## Crystals with the zinc-blende structure: lattice parameter a, minimum direct gap and density

The lattice parameter a, minimum direct gap and density of 11 crystals with the zinc-blende structure are given in the table below. None of these values is measured: each was calculated with rSCAN in GPAW.

```
crystal,a (Å),minimum direct gap (eV),density (g/cm³)
HfC,5.03,0.6,10.0
GaN,4.54,2.2,5.9
GaSb,6.13,0.5,5.5
BAs,4.78,3.4,5.2
TiC,4.71,0.7,3.8
ScN,4.86,2.8,3.4
AlN,4.37,4.9,3.3
BP,4.53,3.6,3.0
LiBr,5.86,5.6,2.9
BeS,4.87,6.2,2.4
AlP,5.47,3.9,2.3
```

GaSb comes out with the largest lattice parameter a in the table, 6.13 Å, whilst AlN has the smallest lattice parameter a, 4.37 Å. For these crystals, the minimum direct gap and the lattice parameter a seem to vary independently of each other.